**Crystals that contain titanium: maximum zone-centre phonon frequency without LO shift and volume per atom**

Below you will find 12 crystals that contain titanium. Their maximum zone-centre phonon frequency without LO shift and volume per atom were computed with PET-OMAD-S in UPET.

\begin{tabular}{lrr}
\hline
crystal & max. phonon at Γ, no LO shift (cm⁻¹) & volume per atom (Å³) \\
\hline
Ti5Nb (Pmm2) & 218 & 16.69 \\
TiTa2NbRu4 (Cmmm) & 253 & 15.13 \\
TiW4 (R-3m) & 277 & 15.61 \\
Ti2Cd (I4/mmm) & 286 & 17.59 \\
TiTaAl2 (Pmmm) & 327 & 16.02 \\
Ti2NbAl12Mo (Pmmm) & 358 & 15.34 \\
TiAl4Cu (I4/mmm) & 402 & 18.16 \\
Ti3WSi4 (Pmm2) & 444 & 14.46 \\
ZrHf2TiN4 (Cm) & 581 & 11.00 \\
Hf3Ti3C4 (P3m1) & 639 & 13.64 \\
ZrTiCN (P4/mmm) & 656 & 10.98 \\
TiTa2NbC4 (I-4m2) & 658 & 10.71 \\
\hline
\end{tabular}

Crystals with a larger volume per atom tend to have a lower maximum zone-centre phonon frequency without LO shift, though not in every case. An example that breaks the pattern: TiAl4Cu (volume per atom 18.16 Å³, maximum zone-centre phonon frequency without LO shift 402 cm⁻¹) and TiTa2NbRu4 (volume per atom 15.13 Å³, maximum zone-centre phonon frequency without LO shift 253 cm⁻¹). Although the volume per atom of TiAl4Cu is larger, its maximum zone-centre phonon frequency without LO shift is higher. Taking only the 3 crystals that contain carbon, the mean volume per atom comes to 11.78 Å³. The rest of the table gives 15.56 Å³.

These results say nothing about whether each crystal can be made. A few of them exist only on paper.